Table of lattice parameter a and density for crystals of space group Pnma that contain germanium

The following table contains the lattice parameter a and density of 6 crystals of space group Pnma that contain germanium. None of the values are measured. They were obtained from calculations with LDA in VASP. The mean atomic mass is derived from the composition given by the formula, not from any calculation.

```json
[
  {"crystal": "Cu2Ge", "a (Å)": 5.107, "density (g/cm³)": 8.80, "mean atomic mass (u)": 66.57},
  {"crystal": "PtGe", "a (Å)": 5.724, "density (g/cm³)": 13.88, "mean atomic mass (u)": 133.86},
  {"crystal": "GeTe", "a (Å)": 7.191, "density (g/cm³)": 6.43, "mean atomic mass (u)": 100.11},
  {"crystal": "CaGeO3", "a (Å)": 5.257, "density (g/cm³)": 5.27, "mean atomic mass (u)": 32.14},
  {"crystal": "PdGe", "a (Å)": 5.716, "density (g/cm³)": 9.55, "mean atomic mass (u)": 89.53},
  {"crystal": "NiGe", "a (Å)": 5.278, "density (g/cm³)": 8.53, "mean atomic mass (u)": 65.66}
]
```

The lattice parameter a ranges from 5.107 Å for Cu2Ge to 7.191 Å for GeTe. As a rule, though not without exceptions, the crystals whose lattice parameter a is larger are also those whose mean atomic mass is higher. Not every pair follows this rule. With 7.191 Å against 5.724 Å, GeTe has a larger lattice parameter a than PtGe, but its mean atomic mass is lower: 100.11 u compared with 133.86 u. Little separates PtGe and PdGe in lattice parameter a (5.724 Å and 5.716 Å), but their mean atomic mass clearly differs, at 133.86 u and 89.53 u respectively. A clear trend appears in the series NiGe 5.278 Å, PdGe 5.716 Å, PtGe 5.724 Å. Here a single element moves down its group, and the lattice parameter a becomes larger each time. Volumes calculated with LDA tend to be slightly smaller than measured values, which makes the resulting densities slightly too high.